This table covers 16 crystals of space group P-6m2. Its columns give the mean nearest-neighbour distance, Debye temperature, shear modulus and longitudinal speed of sound. The numbers come from PET-MAD-S 1.6 calculations run in UPET.

| crystal | mean nearest-neighbour distance (Å) | elastic Debye temperature (K) | shear modulus (GPa) | longitudinal speed of sound (km/s) |
|---|---|---|---|---|
| VWC2 | 2.044 | 464.19 | 92.1 | 6.3 |
| Sc5GaN6 | 2.118 | 589.79 | 70.0 | 7.9 |
| W2MoN3 | 2.167 | 456.39 | 120.0 | 5.9 |
| HfWN2 | 2.185 | 504.03 | 171.5 | 5.8 |
| TaW2N3 | 2.189 | 427.80 | 123.5 | 5.4 |
| ZrMo3N4 | 2.196 | 658.67 | 162.8 | 7.7 |
| HfTaNb2N4 | 2.204 | 594.41 | 184.3 | 6.6 |
| HfMo2N3 | 2.207 | 594.10 | 167.4 | 6.9 |
| Hf2TaNbN4 | 2.219 | 555.31 | 182.8 | 6.1 |
| NbRuMoC | 2.289 | 466.29 | 103.5 | 6.5 |
| W2SiC | 2.300 | 470.41 | 146.8 | 5.9 |
| Ti4AlBiC2 | 2.341 | 468.65 | 76.5 | 6.0 |
| Hf3TiAl2C2 | 2.395 | 470.94 | 113.2 | 5.7 |
| AlAg | 2.795 | 230.49 | 20.5 | 4.2 |
| Li2Ag3Au3 | 2.819 | 177.56 | 21.1 | 3.1 |
| Mg6AlSn | 3.087 | 321.02 | 20.3 | 5.0 |

A pattern appears when we sort by Debye temperature. As the Debye temperature becomes higher, the shear modulus mostly becomes higher. Some crystals may break the pattern. Here is one exception. The Debye temperature of Sc5GaN6 is 589.79 K, and that of TaW2N3 is 427.80 K. So Sc5GaN6 has the higher Debye temperature. But the shear modulus of Sc5GaN6 is lower: 70.0 GPa, compared with 123.5 GPa for TaW2N3.